The values in the table below are the maximum atomic spin moment and gap between filled and empty levels of 7 point defects in crystals that contain selenium, calculated with PBE using GPAW 26.7.0.

\begin{tabular}{lrrrr}
\hline
crystal & crystal structure & defect & max. spin moment of an atom (μB) & gap between filled and empty levels (eV) \\
\hline
Na3SbSe3 & P2\_13 & Se-on-Sb antisite, cell of 28 atoms & 0.1 & 0.16 \\
LiGaSe2 & R3m & Li vacancy, cell of 27 atoms & 0.1 & 0.00 \\
GaIn3Se2S2 & Pm & Cd-doped, cell of 32 atoms & 0.1 & 0.06 \\
SnSeS & – & 8.33\% As, sheet & 0.1 & 0.00 \\
Zn2SeS & P3m1 & Fe-doped, +3\% biaxial strain in the (0001) plane, cell of 36 atoms & 3.2 & 0.00 \\
GaSe & – & As-doped, sheet, cell of 36 atoms & 0.1 & 0.05 \\
GeSe2 & I-42d & P-doped, cell of 24 atoms & 0.3 & 0.43 \\
\hline
\end{tabular}

The 3 crystals that contain sulfur have a mean gap between filled and empty levels of 0.02 eV, while the others average 0.16 eV. The gap between filled and empty levels and the maximum atomic spin moment do not seem to be connected in any obvious way here.